# Results for crystals that contain cadmium: volume per atom, elastic constant C11 and elastic constant C12

The following table summarises volume per atom, elastic constant C11 and elastic constant C12 for 15 crystals that contain cadmium. The values were computed in the chgnet package at the CHGNet 0.3.0 level.

| crystal | structure | volume per atom (Å³) | C11 (GPa) | C12 (GPa) |
|---|---|---|---|---|
| ZnCd3Te4 | P-43m | 34.55 | 37.5 | 32.19 |
| CdS | zinc blende | 26.20 | 44.4 | 39.89 |
| CdSe | zinc blende | 29.87 | 62.5 | 43.96 |
| ZnCd3Se4 | P-43m | 28.18 | 54.1 | 44.10 |
| ZnCd3S4 | P-43m | 24.67 | 63.3 | 47.92 |
| CdAg | WC type | 19.65 | 61.6 | 51.43 |
| MgCd2O3 | P3m1 | 15.52 | 111.1 | 72.73 |
| MgCd2CuO4 | R3m | 14.53 | 125.9 | 74.88 |
| Cd5CoO6 | P3m1 | 16.25 | 119.5 | 81.42 |
| MgCdCo4O6 | P3m1 | 12.99 | 122.7 | 82.07 |
| CdO | rock salt | 13.65 | 146.6 | 82.81 |
| MgZn4CdO6 | P3m1 | 13.11 | 145.2 | 86.65 |
| CdCoO2 | P4/mmm | 11.84 | 228.0 | 147.30 |
| CdAl2O4 | spinel | 10.85 | 207.3 | 152.15 |
| CaCdO2 | P4/mmm | 14.71 | 252.5 | 167.30 |

Of the crystals listed, CaCdO2 has the highest elastic constant C11, at 252.5 GPa, and ZnCd3Te4 the lowest, at 37.5 GPa. On the whole, the elastic constant C11 is higher where the elastic constant C12 is higher, although the tendency is not strict.

The tendency does not hold for ZnCd3Se4 compared with CdSe. With elastic constant C12 values of 44.10 GPa and 43.96 GPa, their elastic constants C11 are 54.1 GPa and 62.5 GPa, so the elastic constant C11 of ZnCd3Se4 is lower. Each step down the group lowers the elastic constant C11, as the series ZnCd3S4 63.3 GPa, ZnCd3Se4 54.1 GPa, ZnCd3Te4 37.5 GPa shows.

Calculations of this kind do not show whether all of these crystals can be made, and some of them exist only on paper.